# Band gap and electron affinity in a set of films with (110) faces

All of the numbers in the following table come from calculations with PW91, run in GPAW 26.7.0. They give the band gap and electron affinity of 6 films with (110) faces. The geometry of each crystal was taken from a previous relaxation, which used r2SCAN as its method.

| crystal | crystal structure | film | band gap (eV) | electron affinity (eV) |
|---|---|---|---|---|
| CdGeAs2(110) | I-42d | 8.6 Å | 0.6 | 4.301 |
| SiGeO4(110) | C222_1 | 5.0 Å | 4.5 | 3.746 |
| AlSb(110) | zinc blende | 11.0 Å | 0.6 | 4.089 |
| SrCaOsH6(110) | F-43m | 5.2 Å | 2.0 | 1.876 |
| ZrGeTe4(110) | Cmc2_1 | 11.6 Å | 0.5 | 4.120 |
| TiO2(110) | rutile | 6.5 Å | 2.4 | 5.075 |

If we sort the table by band gap, SiGeO4(110) comes out on top with 4.5 eV, and ZrGeTe4(110) sits at the bottom with 0.5 eV. If we compare the electron affinity with the band gap, no clear pattern appears in these data.